Log entry: maximum atomic spin moment and density of states near the Fermi level of crystals that contain vanadium

Calculated values, PBE in FLEUR: maximum atomic spin moment and density of states near the Fermi level for 15 crystals that contain vanadium, one row per crystal. Before these runs, the structures were relaxed with PBEsol. Mean atomic masses follow from the formulas alone.

```
crystal	structure	max. spin moment of an atom (μB)	mean atomic mass (u)	DOS within 0.2 eV of the Fermi level (states/eV per atom)
V2FeAu	P4/mmm	1.22	88.7	1.36
KVSe2	R3m	1.87	62.0	1.06
Sc2V	P-6m2	1.00	47.0	1.06
NaVS2	R-3m	1.79	34.5	1.04
TaVS2	R-3m	0.45	74.0	1.02
VNiPd	P4/nmm	0.74	72.0	0.99
VFeC	P3m1	0.90	39.6	0.98
V2CoNiSi2	R3m	0.41	45.9	0.96
TiVFe2	P4/mmm	0.56	52.6	0.92
V2NiPtSi2	R3m	1.07	68.6	0.91
V3PtSi4	Pm	0.48	57.5	0.84
VBiTe4	C2/m	1.47	128.4	0.83
HfVMn2	Heusler	0.52	84.8	0.71
VFeO4	Cmmm	1.38	28.5	0.64
Nb2VN3	Immm	0.97	46.5	0.57
```

The maximum atomic spin moment does not follow the density of states near the Fermi level in any obvious way here.